# Effective electron mass, minimum direct gap and effective hole mass for a set of crystals that contain arsenic

This table gives calculated effective electron mass, minimum direct gap and effective hole mass for 17 crystals that contain arsenic. The method is GLLB-SC, and the calculations were done in GPAW. The structures come from an earlier relaxation with PBEsol.

```
crystal            electron mass (mₑ)  minimum direct gap (eV)  hole mass (mₑ)
NbAsO4 (Pna2_1)                  2.58                     4.88           2.640
Al2AsP (P3m1)                    0.33                     3.33           0.388
Ca6AsPN2 (P4/mmm)                0.35                     2.33           0.330
MgSiAs2 (I-42d)                  0.36                     2.16           0.289
Al6SbAs2P3 (C2)                  0.30                     2.01           0.332
ZnSiAs2 (I-42d)                  0.37                     1.95           0.208
Ba4As2O (I4/mmm)                 0.31                     1.90           0.422
B3SbAsP (P3m1)                   0.31                     1.80           0.275
Tl3AsS3 (R3m)                    0.38                     1.75           0.466
Ga3AlAs4 (P-43m)                 0.07                     1.48           0.157
AlInAs2 (R3m)                    0.08                     1.35           0.170
CdSiAs2 (I-42d)                  0.07                     1.32           0.160
Ga2In2AsP3 (Pmm2)                0.09                     1.29           0.181
Al3GaSb3As (Cm)                  0.09                     1.05           0.182
Al3BAs4 (Amm2)                   0.15                     0.83           0.222
SrZnCdAs2 (P3m1)                 0.12                     0.53           0.137
Ga5SbAs4 (Imm2)                  0.03                     0.35           0.066
```

There is a broad trend in the table. A larger minimum direct gap tends to go with a larger effective hole mass, though not in every case. MgSiAs2 and Tl3AsS3 go against this. Although MgSiAs2 has the larger minimum direct gap of the two (2.16 eV and 1.75 eV), its effective hole mass of 0.289 mₑ is smaller than the 0.466 mₑ of Tl3AsS3. Ga3AlAs4 and Al3BAs4 form a further exception. For Ga3AlAs4 the minimum direct gap is 1.48 eV and for Al3BAs4 it is 0.83 eV, so Ga3AlAs4 has the larger minimum direct gap. Even so, the effective hole mass of Ga3AlAs4, 0.157 mₑ, is smaller than that of Al3BAs4, 0.222 mₑ. NbAsO4 has the largest minimum direct gap in the table, 4.88 eV. The smallest minimum direct gap belongs to Ga5SbAs4, at 0.35 eV. Taken as a group, the 4 crystals that contain gallium have a mean minimum direct gap of 1.04 eV. The remaining crystals have a mean of 2.01 eV.